## Comparison of crystals of space group P4/mmm by calculated minimum direct gaps

Calculations with WC in FLEUR were carried out for 12 crystals of space group P4/mmm. The resulting minimum direct gaps are summarized in the table. The calculations were carried out on structures that had already been relaxed with r2SCAN. Unlike the other quantities, the mean atomic mass was not calculated but derived from the formula.

<table>
<tr><th>crystal</th><th>mean atomic mass (u)</th><th>minimum direct gap (eV)</th></tr>
<tr><td>TaBrO2</td><td>73</td><td>2.095</td></tr>
<tr><td>BaHf2PbO6</td><td>80</td><td>3.621</td></tr>
<tr><td>BaCaF4</td><td>42</td><td>6.557</td></tr>
<tr><td>ScH2F</td><td>16</td><td>2.062</td></tr>
<tr><td>CsSnI2Br</td><td>117</td><td>0.298</td></tr>
<tr><td>Ca2TiSnO6</td><td>34</td><td>2.455</td></tr>
<tr><td>La2ScAlO6</td><td>45</td><td>2.875</td></tr>
<tr><td>Sr2TiSnO6</td><td>44</td><td>2.319</td></tr>
<tr><td>Ba2TiSnO6</td><td>54</td><td>2.853</td></tr>
<tr><td>NaLaTi2O6</td><td>35</td><td>2.153</td></tr>
<tr><td>K2PtBr4</td><td>85</td><td>1.441</td></tr>
<tr><td>BaZr2PbO6</td><td>62</td><td>3.386</td></tr>
</table>

The minimum direct gap is largest for BaCaF4 (6.557 eV) and smallest for CsSnI2Br (0.298 eV). Within this set, the mean atomic mass cannot be inferred from the minimum direct gap, as no clear trend connects the two.

In the sequence Ca2TiSnO6 2.455 eV, Sr2TiSnO6 2.319 eV, Ba2TiSnO6 2.853 eV, only one element changes, moving down its group, yet the minimum direct gap neither increases nor decreases throughout. A mean minimum direct gap of 4.104 eV is obtained for the 4 crystals that contain barium, and one of 1.962 eV for the rest. Despite almost equal minimum direct gaps, 2.095 eV for TaBrO2 and 2.062 eV for ScH2F, the two differ markedly in mean atomic mass: 73 u against 16 u.

Calculations of this kind do not show whether all of these crystals can be made, and some of them exist only on paper.